## Table of work function and density of states near the Fermi level for films with (110) faces

The table lists the work function and density of states near the Fermi level of 8 films with (110) faces. All values were calculated with WC in Quantum ESPRESSO. Relaxation of the structures was done first, with PBEsol.

| crystal | crystal structure | film | work function (eV) | DOS within 0.2 eV of the Fermi level (states/eV per atom) |
|---|---|---|---|---|
| MgTa2CdN4(110) | – | 9 Å, Cd at the surface | 2.79 | 0.281 |
| ZrN(110) | rock salt | 9.7 Å | 2.69 | 0.343 |
| TiNbC2(110) | P4/mmm | 4.4 Å | 3.54 | 0.377 |
| ZrTiN2(110) | P4/mmm | 11.0 Å | 2.47 | 0.415 |
| SnAs(110) | – | 12 Å, Sn at the surface | 4.52 | 0.439 |
| MoSiGe(110) | I4mm | 11.5 Å | 4.27 | 0.531 |
| SnPb(110) | Pmma | 11.8 Å | 3.87 | 0.571 |
| Ta(110) | bcc | 18.6 Å | 4.83 | 1.299 |

The work function tends to follow the density of states near the Fermi level. It is mostly larger where the density of states near the Fermi level is higher. ZrTiN2(110) and MgTa2CdN4(110) break the tendency. With 0.415 states/eV per atom, the density of states near the Fermi level of ZrTiN2(110) is higher than the 0.281 states/eV per atom of MgTa2CdN4(110). Its work function, 2.47 eV, is smaller than the 2.79 eV of MgTa2CdN4(110). The crystals that contain nitrogen number 3. They have a mean density of states near the Fermi level of 0.346 states/eV per atom. For the rest it is 0.643 states/eV per atom.